Here we look at 13 crystals that contain manganese. For each one, the table gives the density of states near the Fermi level and maximum atomic spin moment, calculated with PBEsol using GPAW. The crystal structures themselves come from an earlier relaxation with PBE, a separate method.

```json
[
  {"crystal": "MnFeCo3Ni3 (P4mm)", "DOS within 0.2 eV of the Fermi level (states/eV per atom)": 1.08, "max. spin moment of an atom (μB)": 2.923},
  {"crystal": "Mn4P (Pm-3m)", "DOS within 0.2 eV of the Fermi level (states/eV per atom)": 0.93, "max. spin moment of an atom (μB)": 3.910},
  {"crystal": "Mn3FeSi4 (R3)", "DOS within 0.2 eV of the Fermi level (states/eV per atom)": 0.76, "max. spin moment of an atom (μB)": 0.808},
  {"crystal": "MnCrS4 (Cmmm)", "DOS within 0.2 eV of the Fermi level (states/eV per atom)": 0.75, "max. spin moment of an atom (μB)": 2.592},
  {"crystal": "Mn3GaC (Pm-3m)", "DOS within 0.2 eV of the Fermi level (states/eV per atom)": 0.74, "max. spin moment of an atom (μB)": 1.349},
  {"crystal": "MnFeNi6 (P4/mmm)", "DOS within 0.2 eV of the Fermi level (states/eV per atom)": 0.74, "max. spin moment of an atom (μB)": 3.200},
  {"crystal": "MnNi2Sn (Heusler)", "DOS within 0.2 eV of the Fermi level (states/eV per atom)": 0.66, "max. spin moment of an atom (μB)": 3.444},
  {"crystal": "MnNiP (P-62m)", "DOS within 0.2 eV of the Fermi level (states/eV per atom)": 0.63, "max. spin moment of an atom (μB)": 2.303},
  {"crystal": "MnGaPt (P6_3/mmc)", "DOS within 0.2 eV of the Fermi level (states/eV per atom)": 0.63, "max. spin moment of an atom (μB)": 3.456},
  {"crystal": "Mn2AlGa2 (Cmmm)", "DOS within 0.2 eV of the Fermi level (states/eV per atom)": 0.62, "max. spin moment of an atom (μB)": 2.481},
  {"crystal": "Mn2TeS (R-3m)", "DOS within 0.2 eV of the Fermi level (states/eV per atom)": 0.61, "max. spin moment of an atom (μB)": 3.795},
  {"crystal": "Mn2AlB2 (Cmmm)", "DOS within 0.2 eV of the Fermi level (states/eV per atom)": 0.55, "max. spin moment of an atom (μB)": 0.394},
  {"crystal": "Mn2HN (R-3m)", "DOS within 0.2 eV of the Fermi level (states/eV per atom)": 0.48, "max. spin moment of an atom (μB)": 1.806}
]
```

Knowing the density of states near the Fermi level of a crystal here does not tell you much about its maximum atomic spin moment. The density of states near the Fermi level is almost equal for Mn3FeSi4 (0.76 states/eV per atom) and MnCrS4 (0.75 states/eV per atom). Their maximum atomic spin moment, however, differs clearly, with 0.808 μB for Mn3FeSi4 and 2.592 μB for MnCrS4. The largest maximum atomic spin moment belongs to Mn4P (3.910 μB), and the smallest to Mn2AlB2 (0.394 μB).